**Elastic constant C33, transverse speed of sound and volume per atom of crystals of three elements**

The elastic constant C33, transverse speed of sound and volume per atom shown for these 7 crystals of three elements come from PBEsol calculations run in VASP.

| crystal | C33 (GPa) | transverse speed of sound (km/s) | volume per atom (Å³) |
|---|---|---|---|
| CsAuCl3 (I4/mmm) | 34.44 | 1.195 | 29.025 |
| In3Te2S (P-3m1) | 60.77 | 1.434 | 26.661 |
| Pb2HN (R-3m) | 80.22 | 1.631 | 16.836 |
| LiLaSi (P6_3/mmc) | 84.53 | 3.158 | 22.387 |
| SrAg2Se2 (P-3m1) | 86.40 | 1.631 | 23.752 |
| SrPd2O6 (P-31m) | 96.86 | 2.499 | 13.663 |
| KNbS2 (P6_3/mmc) | 165.77 | 3.467 | 19.516 |

Crystals with a larger volume per atom tend to have a lower elastic constant C33, though not in every case. SrAg2Se2 has a larger volume per atom than Pb2HN (23.752 Å³ against 16.836 Å³). Its elastic constant C33, at 86.40 GPa, is nevertheless higher than the 80.22 GPa of Pb2HN. At 29.025 Å³, the volume per atom of CsAuCl3 is the largest in the table. That of SrPd2O6, at 13.663 Å³, is the smallest.